# Computed effective hole mass, minimum direct gap, mean nearest-neighbour distance and effective electron mass for crystals that contain sodium

Listed below are 9 crystals that contain sodium together with their effective hole mass, minimum direct gap, mean nearest-neighbour distance and effective electron mass. These values were obtained from calculations with r2SCAN performed in the unnamed code.

```
crystal     structure  hole mass (mₑ)  minimum direct gap (eV)  mean nearest-neighbour distance (Å)  electron mass (mₑ)
NaLiO2           P3m1            2.49                      2.6                                 1.89               0.773
NaCuH2O2           C2            2.47                      2.7                                 1.34               1.053
Na3VTe4         P-43m            2.32                      1.4                                 2.74               2.737
Na2HCl           R-3m            2.18                      4.7                                 2.60               0.536
NaCa2V3O10     P4/mmm            1.68                      0.9                                 1.94               0.359
NaLiS2           P3m1            1.52                      1.5                                 2.45               0.523
NaLiTe         P4/nmm            0.53                      3.0                                 2.92               0.455
NaLuS2           R-3m            0.53                      3.7                                 2.74               0.511
NaMgBi         P4/nmm            0.33                      0.8                                 3.06               0.066
```

The mean nearest-neighbour distance and the effective hole mass tended to move in opposite directions: where the mean nearest-neighbour distance was larger, the effective hole mass was usually smaller. This did not hold for Na3VTe4 and NaLiS2. The mean nearest-neighbour distance of Na3VTe4, 2.74 Å, exceeded that of NaLiS2, 2.45 Å, but the effective hole mass of Na3VTe4 was larger, at 2.32 mₑ against 1.52 mₑ. The largest mean nearest-neighbour distance in the table was found for NaMgBi (3.06 Å), the smallest for NaCuH2O2 (1.34 Å).